Calculated defect formation energy and maximum gap near the Fermi level for point defects in crystals that contain tin

Calculations with PBE in CP2K gave the defect formation energy and maximum gap near the Fermi level of the 9 point defects in crystals that contain tin listed here.

```
crystal    crystal structure                                                      defect  defect formation energy (eV)  max. gap near the Fermi level (eV)
HfSn3O8                 P2/m                           Li interstitial, cell of 25 atoms                        -1.184                                1.18
Zn2GeSnO6                 R3                         Sn-on-Ge antisite, cell of 40 atoms                         0.434                                1.18
SnS2                       –                   Sn-on-S antisite, sheet, cell of 36 atoms                         0.744                                0.60
GeSn3O8                 C2/m                   O vacancy (site 1 of 3), cell of 35 atoms                         3.056                                1.08
ZnSn2O3                    –  O vacancy (next to 1 Sn and 3 Zn), sheet, cell of 35 atoms                         3.218                                1.81
SnSiO4                  Cmmm                         Sn-on-Si antisite, cell of 24 atoms                         3.887                                1.84
Si2SnC3                   Cm            C-on-Si antisite (site 3 of 4), cell of 24 atoms                         4.975                                0.54
Hf3SnO8                P-43m                           Cu interstitial, cell of 25 atoms                         4.979                                0.69
Ba2ZrSnO6              Fm-3m                         Sn-on-Zr antisite, cell of 40 atoms                         6.468                                2.42
```

In these results, defect formation energy and maximum gap near the Fermi level did not appear to be related in any clear way. At 2.42 eV, the Sn-on-Zr antisite in Ba2ZrSnO6 showed the largest maximum gap near the Fermi level of the table. The C-on-Si antisite in Si2SnC3 showed the smallest maximum gap near the Fermi level, at 0.54 eV. The defects were neutral, and their energies were for atoms exchanged with the pure elements.